# Survey of crystals of two elements: mean nearest-neighbour distance, formation energy and density

Calculations with PBEsol in VASP 6.6.1 give the mean nearest-neighbour distance, formation energy and density of the 10 crystals of two elements listed below. Unlike the other columns, the mean atomic mass comes from the chemical formula, not from the calculations.

```
crystal	mean atomic mass (u)	mean nearest-neighbour distance (Å)	formation energy (eV/atom)	density (g/cm³)
CrAu4 (C2/m)	168	2.8153	0.04	16.971
Ta8Cr (I4/mmm)	167	2.7597	0.03	16.286
Si3Bi4 (P-43m)	131	2.7155	0.31	7.167
GaSb11 (Cm)	117	2.8731	0.03	6.822
PtAs2 (C2/c)	115	2.4200	-0.34	9.749
In5Ag7 (Imm2)	111	2.8861	-0.02	9.649
HfO2 (P6_222)	70	1.9360	-3.28	4.792
MnCo2 (I4/mcm)	58	2.1986	0.29	8.887
Al2Pd (antifluorite)	53	2.5499	-0.61	5.216
Al5Cu (R-3c)	33	2.7798	0.02	3.570
```

In general, the mean atomic mass is higher where the density is higher, though not in every case. The tendency does not hold for PtAs2 and Si3Bi4. The density of PtAs2 is higher (9.749 g/cm³ against 7.167 g/cm³), but its mean atomic mass is lower (115 u against 131 u). Volume per atom: 30.5 Å³ for Si3Bi4, 19.6 Å³ for PtAs2. This explains why Si3Bi4 is less dense than PtAs2 even with the heavier atoms, because density is mass per atom divided by volume per atom. The highest density belongs to CrAu4 (16.971 g/cm³), the lowest density to Al5Cu (3.570 g/cm³).